The table below lists the Young's modulus and Poisson's ratio of 12 crystals that contain tellurium, calculated with PET-OMAD-S in UPET 0.3.1.

```
crystal	Young's modulus (GPa)	Poisson's ratio
Ta2Nb2TeC2S (Pmn2_1)	289.81	0.2706
Be5CdTe3S3 (P3m1)	82.89	0.2867
Zn4Te2SeS (Amm2)	68.73	0.2980
GaCuTe2 (I-42d)	58.90	0.3155
TeSe (C2)	56.94	0.1734
ZnSn2Pb3Te6 (C2/m)	52.83	0.2973
MgZn2Te3 (I-4m2)	47.38	0.3178
MgCd4Te3Se2 (Imm2)	36.83	0.3568
NbAg3Te3S (R3m)	31.96	0.2866
MgHgTeSe (R3m)	29.06	0.3807
MgCdHgTe3 (Imm2)	27.96	0.3757
Na3VTe4 (P-43m)	3.96	0.3973
```

On the whole, the Young's modulus runs against the Poisson's ratio, with a higher Poisson's ratio usually accompanied by a lower Young's modulus. One case against the tendency: GaCuTe2, with a higher Poisson's ratio than NbAg3Te3S (0.3155 against 0.2866), has a Young's modulus of 58.90 GPa, which is higher than the 31.96 GPa of NbAg3Te3S. In the data for Be5CdTe3S3 and TeSe, too, the tendency does not hold. The Poisson's ratio is higher for Be5CdTe3S3 (0.2867) than for TeSe (0.1734), yet the Young's modulus of Be5CdTe3S3 is higher, with 82.89 GPa against 56.94 GPa. Split by whether they contain sulfur, the crystals give mean values of Young's modulus of 118.35 GPa for the 4 that do and 39.23 GPa for those that do not. The Young's modulus ranges from 3.96 GPa for Na3VTe4 to 289.81 GPa for Ta2Nb2TeC2S.